For 7 films with (010) faces we now have electron affinity, band gap and ionisation energy, calculated at the LDA level in SIESTA. They are all in the table. The structures used here were relaxed with r2SCAN first.

| crystal | crystal structure | film | electron affinity (eV) | band gap (eV) | ionisation energy (eV) |
|---|---|---|---|---|---|
| CaCd2C3N6(010) | C2/m | 16.0 Å | 3.0 | 2.53 | 5.571 |
| CaC2(010) | C2/c | 6.1 Å | 3.2 | 1.67 | 4.900 |
| Cd2Pb3Se5(010) | C2/m | 9.0 Å | 4.0 | 0.89 | 4.905 |
| ZnCdSeS(010) | Pmc2_1 | 7.0 Å | 4.2 | 1.85 | 6.060 |
| Li3AlGa2Se3S3(010) | Cm | 16.5 Å | 4.4 | 1.09 | 5.478 |
| AlGa4InN6(010) | Cm | 9.8 Å | 4.5 | 1.82 | 6.269 |
| ZnCdO2(010) | Cm | 8.5 Å | 5.3 | 0.84 | 6.091 |

AlGa4InN6(010) comes out with the highest ionisation energy, 6.269 eV. The lowest ionisation energy belongs to CaC2(010), at 4.900 eV. On the whole, crystals with a larger electron affinity also have a higher ionisation energy, though not every pair follows this. Compare Cd2Pb3Se5(010) with CaCd2C3N6(010): electron affinity is 4.0 eV and 3.0 eV, ionisation energy is 4.905 eV and 5.571 eV. So Cd2Pb3Se5(010) has the larger electron affinity but the lower ionisation energy.